### Calculated Debye temperature and longitudinal speed of sound of crystals of space group Pm

I calculated the Debye temperature and longitudinal speed of sound of 15 crystals of space group Pm with PET-OMat-S in UPET and list the results in the table below.

| crystal | elastic Debye temperature (K) | longitudinal speed of sound (km/s) |
|---|---|---|
| Cr2Pd3Pt5 | 300.0 | 4.02 |
| Mn5Ni4Pt3 | 352.6 | 4.38 |
| Ni3PdGe4 | 332.3 | 4.85 |
| NiPt3Si4 | 333.0 | 4.87 |
| MnFe4Co3Pt2 | 353.8 | 4.99 |
| Al4NiPtIr2 | 362.2 | 5.03 |
| NiPdPt2Si4 | 344.0 | 5.03 |
| Ti2CoCu | 271.9 | 5.13 |
| CoRh | 449.6 | 5.30 |
| Zn6WTeN8 | 445.3 | 5.77 |
| CoNiRhRu | 449.5 | 5.83 |
| ZrNbW2Si4 | 426.8 | 5.87 |
| Ni3RuSi3Ge | 489.4 | 6.37 |
| YScAlGaN4 | 447.5 | 6.73 |
| Mn3CoB4 | 792.0 | 8.25 |

In terms of longitudinal speed of sound, Mn3CoB4 (8.25 km/s) and Cr2Pd3Pt5 (4.02 km/s) mark the two ends of the set. A higher Debye temperature mostly goes along with a higher longitudinal speed of sound in this set. An exception is found for Mn5Ni4Pt3 and Ti2CoCu: the Debye temperature of Mn5Ni4Pt3 is higher (352.6 K against 271.9 K), yet its longitudinal speed of sound is lower (4.38 km/s against 5.13 km/s). Averaged over the 6 crystals that contain platinum, the longitudinal speed of sound is 4.72 km/s. The remaining crystals average 6.01 km/s.